Computed substitution energy and change in volume per atom for a set of zirconium-doped crystals

For 17 zirconium-doped crystals, the table gives the substitution energy and change in volume per atom as calculated with PBE. The calculations were run in VASP.

| crystal | crystal structure | defect | substitution energy (eV) | change in volume (%) |
|---|---|---|---|---|
| TiSi | Cmmm | Zr-doped, cell of 32 atoms | 0.135 | 1.6 |
| TiAl4Cu | P4/nmm | Zr-doped, cell of 24 atoms | -0.167 | 1.7 |
| Y6ScInN8 | C2/m | Zr-doped, cell of 32 atoms | -0.394 | -1.6 |
| TiCo6W | P4/mmm | Zr-doped, cell of 32 atoms | 0.529 | 1.5 |
| Ti6Al16Ir7 | Fm-3m | Zr-doped, cell of 29 atoms | -0.492 | 0.8 |
| HfMoC | P3m1 | Zr-doped, cell of 27 atoms | 0.232 | 0.3 |
| Ta3Nb2C5 | R-3m | Zr-doped, cell of 40 atoms | -0.736 | 0.7 |
| SrAl4 | I4/mmm | Zr-doped, cell of 25 atoms | 1.858 | -4.0 |
| HfSiO4 | I4_1/amd | Zr-doped, cell of 36 atoms | 0.331 | 0.3 |
| Ta3Sn | Pm-3n | Zr-doped, cell of 32 atoms | -0.085 | 0.7 |
| WSi2 | I4/mmm | Zr-doped, cell of 27 atoms | 0.161 | 2.1 |
| TaCuS2 | P6_3mc | Zr-doped, cell of 32 atoms | -1.349 | 1.3 |
| Hf7TiC4N4 | Pmm2 | Zr-doped, cell of 32 atoms | 0.154 | 0.3 |
| TiCrCo4 | F-43m | Zr-doped, cell of 24 atoms | -0.160 | 2.6 |
| Nb3Ga | Pm-3n | Zr-doped, cell of 32 atoms | 0.022 | 0.8 |
| Ti4Si7Ge | C2 | Zr-doped, cell of 24 atoms | 0.136 | 2.2 |
| TaNbO5 | Pmm2 | Zr-doped, cell of 28 atoms | 0.340 | 2.0 |

Knowing the substitution energy of a crystal in this set says little about its change in volume per atom.

Defect energies in this workflow are for neutral defects, where atoms are exchanged with the pure elements.